Table of net spin moment per atom, surface energy, mean nearest-neighbour distance and work function, films with (001) faces that contain iron

Below are 10 films with (001) faces that contain iron. For each, net spin moment per atom, surface energy, mean nearest-neighbour distance and work function were calculated with PBE, using the unnamed plane-wave code.

```json
[
  {"crystal": "MnFe6(001)", "crystal structure": "C2/m", "film": "5.6 Å", "net moment per atom (μB)": 2.40, "surface energy (J/m²)": 2.919, "mean nearest-neighbour distance (Å)": 2.4699, "work function (eV)": 4.27},
  {"crystal": "Fe(001)", "crystal structure": "bcc", "film": "14.2 Å", "net moment per atom (μB)": 2.42, "surface energy (J/m²)": 2.583, "mean nearest-neighbour distance (Å)": 2.4470, "work function (eV)": 3.90},
  {"crystal": "Fe3Ni2(001)", "crystal structure": "C2/m", "film": "16.5 Å", "net moment per atom (μB)": 1.85, "surface energy (J/m²)": 2.293, "mean nearest-neighbour distance (Å)": 2.4627, "work function (eV)": 4.60},
  {"crystal": "FeNi(001)", "crystal structure": "Cccm", "film": "8.7 Å", "net moment per atom (μB)": 1.74, "surface energy (J/m²)": 2.254, "mean nearest-neighbour distance (Å)": 2.4257, "work function (eV)": 4.27},
  {"crystal": "Fe3Ni4(001)", "crystal structure": "C2/m", "film": "11.6 Å", "net moment per atom (μB)": 1.53, "surface energy (J/m²)": 2.108, "mean nearest-neighbour distance (Å)": 2.4475, "work function (eV)": 4.58},
  {"crystal": "FeNi2(001)", "crystal structure": "I4/mmm", "film": "10.6 Å", "net moment per atom (μB)": 1.32, "surface energy (J/m²)": 2.101, "mean nearest-neighbour distance (Å)": 2.4722, "work function (eV)": 4.52},
  {"crystal": "MnFeGe2(001)", "crystal structure": "P2_1", "film": "14.1 Å", "net moment per atom (μB)": 0.99, "surface energy (J/m²)": 1.422, "mean nearest-neighbour distance (Å)": 2.4061, "work function (eV)": 4.42},
  {"crystal": "FeGe(001)", "crystal structure": "P2_13", "film": "4.7 Å", "net moment per atom (μB)": 1.02, "surface energy (J/m²)": 1.074, "mean nearest-neighbour distance (Å)": 2.4293, "work function (eV)": 4.50},
  {"crystal": "Fe2TeO6(001)", "crystal structure": "P4_2/mnm", "film": "13.4 Å", "net moment per atom (μB)": 0.81, "surface energy (J/m²)": 0.866, "mean nearest-neighbour distance (Å)": 1.9003, "work function (eV)": 5.36},
  {"crystal": "FeSb2(001)", "crystal structure": "Pnnm", "film": "5.0 Å", "net moment per atom (μB)": 0.55, "surface energy (J/m²)": 0.821, "mean nearest-neighbour distance (Å)": 2.4470, "work function (eV)": 4.14}
]
```

Fe(001) has the largest net spin moment per atom in the table, 2.42 μB. The smallest net spin moment per atom belongs to FeSb2(001), with 0.55 μB. Sorted by net spin moment per atom, the crystals show a mostly rising surface energy. A crystal with a larger net spin moment per atom usually has a higher surface energy. Compare Fe(001) and MnFe6(001). For Fe(001), the net spin moment per atom is 2.42 μB, for MnFe6(001) it is 2.40 μB. So the net spin moment per atom of Fe(001) is larger. But the surface energy of Fe(001), 2.583 J/m², is lower than that of MnFe6(001), 2.919 J/m².